I used the unnamed code with r2SCAN to calculate the formation energy, band gap, volume per atom and density of 16 crystals of space group R3m. The table collects the results.

```
crystal,formation energy (eV/atom),band gap (eV),volume per atom (Å³),density (g/cm³)
GeSn4Te4Se,-0.234,0.375,31.00,6.090
InCdSbS,-0.465,0.000,30.46,5.193
AlInBiAs,-0.226,0.000,30.24,5.844
Cd5Te2SeS2,-0.667,0.449,29.83,5.346
Mg2Zn3Te3Se2,-0.871,1.202,27.82,4.689
Zr4SeS7,-1.785,0.668,24.21,3.819
Al2GaBSbAs5,-0.104,0.000,22.81,4.593
Re3WTe4S4,-0.484,0.000,21.86,8.742
Li2In2Ag,-0.283,0.000,19.02,6.135
HfTa2Nb2Si5,-0.236,0.000,17.35,8.295
NiCu3Ag2Sn2,0.135,0.000,15.52,9.395
Pt4Si3Ge,-0.478,0.000,15.20,12.795
Ti2Ta5SiC6,-0.759,0.000,11.73,11.133
TiWMoC2,-0.288,0.000,11.64,10.032
Al2GaInBN5,-0.729,1.474,10.71,4.951
ScBN2,-0.786,2.903,10.00,3.478
```

Knowing the volume per atom of a crystal in this table tells little about its density. The density follows from two quantities, the mean atomic mass and the volume per atom. Dividing the first (in u) by the second (in Å³) and multiplying by 1.6605 yields g/cm³. In this table the largest volume per atom belongs to GeSn4Te4Se, with 31.00 Å³, and the smallest volume per atom to ScBN2, with 10.00 Å³.

These results say nothing about whether each crystal can be made. Some of the crystals have so far been described only on paper.